The table below gives maximum shift of a host atom, outward shift of the neighbours and defect formation energy for 14 zirconium vacancies, all calculated with PET-MAD-S 1.6 using UPET 0.3.1.

| crystal | crystal structure | defect | max. shift of a host atom (Å) | mean outward shift of neighbours (Å) | defect formation energy (eV) |
|---|---|---|---|---|---|
| ZrMoN2 | P-6m2 | Zr vacancy, cell of 35 atoms | 0.07 | 0.062 | 1.156 |
| ZrSi | Cmcm | Zr vacancy, cell of 27 atoms | 0.08 | -0.046 | 3.796 |
| ZrTiN | Cmmm | Zr vacancy, cell of 23 atoms | 0.10 | 0.084 | 3.876 |
| ZrHfSi2 | Pmn2_1 | Zr vacancy, cell of 31 atoms | 0.10 | -0.062 | 3.769 |
| ZrNbCN | P3m1 | Zr vacancy, cell of 35 atoms | 0.11 | 0.080 | 4.802 |
| Zr4HfN5 | C2/m | Zr vacancy (site 2 of 2), cell of 29 atoms | 0.11 | 0.089 | 2.361 |
| Zr2CN | P4/mmm | Zr vacancy (next to 6 N), cell of 47 atoms | 0.11 | 0.095 | 3.201 |
| ZrC | rock salt | Zr vacancy, cell of 31 atoms | 0.11 | 0.112 | 6.954 |
| Zr3TiN4 | P4/mmm | Zr vacancy (site 2 of 2), +0.75% biaxial strain in the (001) plane, cell of 31 atoms | 0.17 | 0.050 | 3.327 |
| Zr2HfTaS8 | – | Zr vacancy (site 1 of 2), sheet, cell of 23 atoms | 0.17 | 0.102 | 7.570 |
| Zr10Al6O | P-31m | Zr vacancy (site 2 of 3), cell of 33 atoms | 0.24 | -0.081 | 2.374 |
| Zr3N2 | R-3c | Zr vacancy, cell of 29 atoms | 0.25 | 0.163 | 1.436 |
| ZrZnNi4 | F-43m | Zr vacancy, cell of 23 atoms | 0.35 | -0.080 | 4.568 |
| Zr2Ir | I4/mcm | Zr vacancy, cell of 23 atoms | 0.46 | -0.025 | 2.479 |

Of all entries, the Zr vacancy in Zr2HfTaS8 has the highest defect formation energy, at 7.570 eV, and the Zr vacancy in ZrMoN2 has the lowest, at 1.156 eV. In this set, defect formation energy and outward shift of the neighbours do not seem to be related in any clear way.

For the Zr vacancy in Zr4HfN5 the defect formation energy is 2.361 eV and for the Zr vacancy in Zr10Al6O it is 2.374 eV, nearly the same, while the outward shift of the neighbours is 0.089 Å for the Zr vacancy in Zr4HfN5 and -0.081 Å for the Zr vacancy in Zr10Al6O. Averaged over the 3 crystals that contain carbon, the defect formation energy is 4.986 eV, against 3.337 eV for the rest. I treat the defects as neutral, with energies given for atoms exchanged with the pure elements.